**Computed elastic constant C44, band gap, longitudinal speed of sound and elastic constant C33 of selected crystals that contain oxygen**

For 7 crystals that contain oxygen, the elastic constant C44, band gap, longitudinal speed of sound and elastic constant C33 given here were calculated with PBE, using the unnamed code.

<table>
<tr><th>crystal</th><th>C44 (GPa)</th><th>band gap (eV)</th><th>longitudinal speed of sound (km/s)</th><th>C33 (GPa)</th></tr>
<tr><td>Sr3LiTaO6 (R-3c)</td><td>41.81</td><td>3.9</td><td>5.2</td><td>175</td></tr>
<tr><td>TaPO5 (P4/nmm)</td><td>47.30</td><td>3.9</td><td>6.1</td><td>131</td></tr>
<tr><td>Hf2AlCuO6 (R3)</td><td>56.58</td><td>1.8</td><td>5.6</td><td>235</td></tr>
<tr><td>BaHfTi2O6 (P4/mmm)</td><td>35.74</td><td>0.0</td><td>6.0</td><td>339</td></tr>
<tr><td>BaHfAl2O6 (P4/mmm)</td><td>135.35</td><td>2.1</td><td>6.9</td><td>317</td></tr>
<tr><td>GeO2 (P3_121)</td><td>33.23</td><td>3.2</td><td>4.2</td><td>95</td></tr>
<tr><td>Sc2O3 (R-3c)</td><td>83.52</td><td>4.2</td><td>8.6</td><td>246</td></tr>
</table>

For most pairs of crystals in the table, the one with the higher longitudinal speed of sound also has the higher elastic constant C44. One departure from this pattern concerns TaPO5 and Hf2AlCuO6. The longitudinal speed of sound of TaPO5 is higher (6.1 km/s against 5.6 km/s), while its elastic constant C44 is lower (47.30 GPa against 56.58 GPa). At the upper end of the longitudinal speed of sound values stands Sc2O3, with 8.6 km/s. At the lower end stands GeO2, with 4.2 km/s.